### Table of band gap and formation energy for crystals of space group R-3m

We calculated the band gap and formation energy of 7 crystals of space group R-3m with PBE, using ABINIT 10.8.3. The table collects the results. Unlike the other columns, the mean atomic mass is taken from the formula alone. Calculated with PBE, band gaps are usually below the measured ones.

| crystal | band gap (eV) | formation energy (eV/atom) | mean atomic mass (u) |
|---|---|---|---|
| ScAgF4 | 2.478 | −2.88 | 38.14 |
| ScCuF4 | 0.707 | −2.76 | 30.75 |
| ScAuF4 | 0.561 | −2.56 | 52.99 |
| ZrNbC2 | 0.000 | −0.79 | 52.04 |
| MgPb3Se4 | 0.417 | −0.71 | 120.22 |
| Ti2Si | 0.000 | −0.18 | 41.27 |
| NbW | 0.000 | −0.05 | 138.37 |

Crystals with a larger band gap mostly have a lower formation energy. ZrNbC2 and MgPb3Se4 are one counterexample. The band gap of MgPb3Se4 (0.417 eV) is larger than that of ZrNbC2 (0.000 eV), but the formation energy of MgPb3Se4 (−0.71 eV/atom) is higher than that of ZrNbC2 (−0.79 eV/atom). In ScCuF4 0.707 eV, ScAgF4 2.478 eV, ScAuF4 0.561 eV, one element moves down its group, and the band gap shows no steady trend.